## Crystals that contain selenium, computed refractive index and volume per atom

Calculations with PBEsol in the unnamed plane-wave code gave refractive index and volume per atom for 6 crystals that contain selenium. The results are listed below.

| crystal | structure | long-wavelength refractive index | volume per atom (Å³) |
|---|---|---|---|
| La2Se3 | P-3m1 | 2.916 | 28.820 |
| SiSe2 | P3_221 | 2.883 | 24.697 |
| ZnBeTeSe | Pmm2 | 2.754 | 22.131 |
| Zn6Se5S | P31m | 2.651 | 21.810 |
| Zn2SeS | Cm | 2.576 | 20.733 |
| Zn6SeS5 | P31m | 2.496 | 19.718 |

The refractive index and the volume per atom rank the crystals the same way, without exception. The volume per atom is largest for La2Se3 (28.820 Å³) and smallest for Zn6SeS5 (19.718 Å³).